In this section we compare 6 crystals of space group Fd-3m. With LDA in VASP 6.6.1, we calculate their minimum direct gap and effective electron mass, which the table lists. Unlike the other columns, the mean atomic mass is not a calculated result but follows from the formula.

| crystal | mean atomic mass (u) | minimum direct gap (eV) | electron mass (mₑ) |
|---|---|---|---|
| SnO2 | 50.24 | 1.7 | 0.268 |
| K3NaS2 | 34.07 | 1.7 | 0.302 |
| TiO2 | 26.62 | 3.3 | 0.899 |
| SiO2 | 20.03 | 5.3 | 0.605 |
| Sn2Bi2O7 | 69.76 | 3.0 | 0.384 |
| Ti2Bi2O7 | 56.88 | 2.6 | 0.874 |

Most crystals follow one pattern here: the larger the minimum direct gap, the larger the effective electron mass. Compared with TiO2, SiO2 goes against the trend. It has a larger minimum direct gap, 5.3 eV instead of 3.3 eV, and still its effective electron mass of 0.605 mₑ is smaller than the 0.899 mₑ of TiO2. At 0.899 mₑ, the effective electron mass of TiO2 is the largest effective electron mass in the table. The smallest effective electron mass belongs to SnO2, with 0.268 mₑ.